The table below gives the effective hole mass, band gap and effective electron mass of 9 crystals that contain oxygen, calculated with LDA in CP2K. The crystal structures were relaxed beforehand with PBE, a different method from the one used for the values here. Mean atomic masses are included for reference. They are fixed by the composition and do not come from the calculations.

```
crystal,structure,hole mass (mₑ),band gap (eV),mean atomic mass (u),electron mass (mₑ)
MgO,P6_3mc,0.94,3.10,20,0.3
ScGa3O6,R3,1.82,2.86,35,0.3
PbTiO3,I4/m,1.29,2.33,61,1.1
AlInO3,P6_3/mmc,1.45,1.99,38,0.3
SnSiO4,Immm,1.59,1.67,35,0.3
AlGaIn2O6,Cm,3.35,1.25,42,0.2
SiGeSn2O8,Immm,1.61,0.94,39,0.2
GeSnO4,P2_1/c,1.63,0.48,43,0.2
MgZn2CdO4,P3m1,0.38,0.31,41,0.1
```

Of the crystals listed, MgO has the largest band gap, at 3.10 eV, and MgZn2CdO4 the smallest band gap, at 0.31 eV. The effective electron mass and the band gap broadly rise together: entries whose effective electron mass is larger mostly have a band gap that is larger too. One departure from the trend involves PbTiO3 and MgO. The effective electron mass is 1.1 mₑ for PbTiO3 and 0.3 mₑ for MgO, whereas the band gap is 2.33 eV and 3.10 eV respectively, so the band gap of PbTiO3 is smaller despite its larger effective electron mass. The 3 crystals that contain tin have a mean band gap of 1.03 eV, against 1.97 eV for the rest.